The table below lists substitution energy, change in volume per atom and density of states near the Fermi level for 17 point defects in crystals that contain silicon, calculated with r2SCAN+SOC in the unnamed code.

| crystal | crystal structure | defect | substitution energy (eV) | change in volume (%) | DOS within 0.4 eV of the Fermi level (states/eV per atom) |
|---|---|---|---|---|---|
| NiSi | P2_13 | Sn-doped, cell of 32 atoms | 1.653 | 2.9 | 0.340 |
| TiTa2Si2 | P4/mbm | Sb-doped, cell of 30 atoms | 2.754 | 2.3 | 0.402 |
| Ta2Si | I4/mcm | Cd-doped, cell of 24 atoms | 3.769 | 2.2 | 0.519 |
| FeSi | CsCl type | As-doped, cell of 32 atoms | 2.529 | 1.6 | 0.594 |
| WSi2 | I4/mmm | Nb-doped, cell of 48 atoms | 2.700 | 1.4 | 0.145 |
| Y5Si3 | P6_3/mcm | La-doped, cell of 32 atoms | 0.514 | 1.2 | 0.570 |
| Ti6SiGe2 | P-62m | Sb-doped, cell of 54 atoms | 1.385 | 1.2 | 0.633 |
| Sc2AlSi2 | P4/mbm | Cd-doped, cell of 30 atoms | 0.419 | 1.1 | 0.333 |
| Ti5Si3 | P6_3/mcm | Hf-doped, cell of 48 atoms | 0.675 | 0.9 | 0.641 |
| MoSi2 | I4/mmm | Al-doped, cell of 27 atoms | 0.138 | 0.6 | 0.195 |
| Nb3Si | Pm-3n | Ge-doped, cell of 32 atoms | 0.286 | 0.4 | 1.013 |
| Nb5Si3 | P6_3/mcm | As-doped, cell of 32 atoms | −0.049 | 0.3 | 0.575 |
| YSi2 | I4_1/amd | Ga-doped, cell of 54 atoms | −0.419 | 0.2 | 0.400 |
| AlCo2Si2 | P-3m1 | Zn-doped, cell of 45 atoms | 0.993 | 0.0 | 0.353 |
| Zr2TaSiC4 | P3m1 | P-doped, cell of 32 atoms | 1.513 | −0.1 | 0.337 |
| BaSi2 | P6/mmm | K-doped, cell of 36 atoms | 1.469 | −0.5 | 0.521 |
| WSi4C5 | R3m | V-doped, cell of 40 atoms | −1.224 | −0.5 | 0.204 |

Density of states near the Fermi level is highest for Ge-doped Nb3Si (1.013 states/eV per atom) and lowest for Nb-doped WSi2 (0.145 states/eV per atom). Density of states near the Fermi level does not follow change in volume per atom in any clear way across this table.

The defects carry no charge. Atoms removed or added are exchanged with the pure elements.